### A table of minimum direct gaps for crystals that contain oxygen

The minimum direct gaps of 14 crystals that contain oxygen were calculated with mBJ in VASP, and the results are collected in the following table. Before these calculations, the structures were relaxed with PBEsol, a different method. Note that the column for the mean atomic mass comes from the formula alone and not from the calculations.

| crystal | minimum direct gap (eV) | mean atomic mass (u) |
|---|---|---|
| As2O5 (Fdd2) | 4.07 | 32.83 |
| ZrTiO4 (R-3m) | 2.92 | 33.85 |
| HfSi2GeO8 (C2/m) | 4.93 | 36.27 |
| LaPO4 (I4_1/amd) | 5.07 | 38.98 |
| CdTiO3 (R3c) | 3.52 | 41.65 |
| BaSrTi2O6 (Imm2) | 2.92 | 41.67 |
| HfTiRu2O8 (P4mm) | 2.07 | 46.37 |
| HfTiO4 (Pc) | 4.36 | 48.39 |
| SrCu2O2 (I4_1/amd) | 2.21 | 49.34 |
| HfMoO5 (Pm) | 1.02 | 50.63 |
| W3MoO12 (P4/mmm) | 1.11 | 52.47 |
| Sr2ZrHfO6 (I4/m) | 5.13 | 54.09 |
| GaIn2BiO6 (R3) | 3.51 | 60.43 |
| ZrHf3O8 (Pmmm) | 4.74 | 62.89 |

Sorting the crystals by minimum direct gap leaves the mean atomic mass scattered, so within this table the two are not clearly related. The minimum direct gap is largest for Sr2ZrHfO6, at 5.13 eV, and smallest for HfMoO5, at 1.02 eV.